## Table of band gap and formation energy for crystals of space group P-1

The values below are calculated, not measured. They give the band gap and formation energy of 7 crystals of space group P-1, from PBE runs in VASP. Note one point about the mean atomic mass. It is taken from the formula, not calculated.

| crystal | band gap (eV) | formation energy (eV/atom) | mean atomic mass (u) |
|---|---|---|---|
| FeHSe2 | 0.00 | −0.04 | 54 |
| AlCu | 0.00 | −0.22 | 45 |
| CoCuP4 | 0.00 | −0.23 | 41 |
| TaNbMo2As4 | 0.00 | −0.38 | 96 |
| LiNbH3O | 0.00 | −0.64 | 20 |
| Sc8AlInN10 | 0.51 | −1.57 | 32 |
| Li2BiSbF12 | 2.89 | −2.36 | 36 |

In most cases, a crystal with a higher formation energy has a smaller band gap. This is a tendency, not a law. FeHSe2 has the highest formation energy in the table, −0.04 eV/atom. Li2BiSbF12 has the lowest, −2.36 eV/atom. Expect the PBE band gaps to be somewhat smaller than measured values, as is usual. Not every crystal here may be possible to make. Calculations of this kind cannot tell, and some are known only on paper.